The volume per atom and density of crystals that contain zirconium

Using VASP and the r2SCAN+rVV10 method, we computed the volume per atom and density for 10 crystals that contain zirconium, and the table gathers them in one place. The mean atomic mass was not computed in the calculations but derived from the formula.

```
crystal  structure  volume per atom (Å³)  mean atomic mass (u)  density (g/cm³)
ZrS2     CdI2 type                  22.8                  51.8             3.77
ZrSnI6       Fm-3m                  53.0                 121.4             3.80
ZrSeS         P3m1                  24.3                  67.4             4.61
ZrHgCl6     P4/mmm                  21.9                  63.1             4.79
ZrSnI6         R-3                  39.5                 121.4             5.11
ZrSe2    CdI2 type                  25.7                  83.1             5.36
ZrSe3         Cmme                  22.6                  82.0             6.02
ZrB2        P6/mmm                  10.2                  37.6             6.09
ZrC      rock salt                  13.0                  51.6             6.58
ZrC      NiAs type                  13.0                  51.6             6.60
```

As a rule of thumb, the volume per atom follows the mean atomic mass here. A crystal whose mean atomic mass is higher mostly has a volume per atom that is larger. One exception is ZrHgCl6. Its mean atomic mass of 63.1 u is higher than the 51.8 u of ZrS2, but its volume per atom, at 21.9 Å³, is smaller than that of ZrS2, at 22.8 Å³. Of all the crystals in the table, ZrSnI6 (Fm-3m) has the largest volume per atom, at 53.0 Å³, and ZrB2 has the smallest, at 10.2 Å³.